**Outward shift of the neighbours and maximum shift of a host atom for point defects in crystals that contain boron**

The outward shift of the neighbours and maximum shift of a host atom given below for 7 point defects in crystals that contain boron were obtained from LDA calculations performed with GPAW.

| crystal | crystal structure | defect | mean outward shift of neighbours (Å) | max. shift of a host atom (Å) |
|---|---|---|---|---|
| GaCu2BSe4 | I-4 | Ga vacancy, cell of 31 atoms | -0.163 | 0.166 |
| WMoB4 | R3m | Mo vacancy, cell of 23 atoms | -0.032 | 0.054 |
| GaB5As6 | Pmm2 | Ga-on-As antisite (site 3 of 4), cell of 24 atoms | 0.066 | 0.078 |
| AlBAs2 | R3m | As vacancy (next to 1 Al and 3 B), cell of 27 atoms | 0.130 | 0.635 |
| GaBSbAs | R3m | As vacancy, cell of 27 atoms | 0.163 | 0.541 |
| GaBAsP | R3m | P vacancy, −1.2% biaxial strain in the (0001) plane, cell of 27 atoms | 0.173 | 0.459 |
| InB2N3 | – | N vacancy, sheet, cell of 23 atoms | 0.340 | 1.063 |

The N vacancy in InB2N3 shows the largest maximum shift of a host atom of all entries, 1.063 Å. At the other end of the range lies the Mo vacancy in WMoB4, with 0.054 Å. As a rule, though not in every case, the outward shift of the neighbours is larger for crystals whose maximum shift of a host atom is larger. The As vacancy in AlBAs2 and the P vacancy in GaBAsP depart from this trend: the As vacancy in AlBAs2 has the larger maximum shift of a host atom (0.635 Å against 0.459 Å), yet its outward shift of the neighbours is smaller (0.130 Å against 0.173 Å).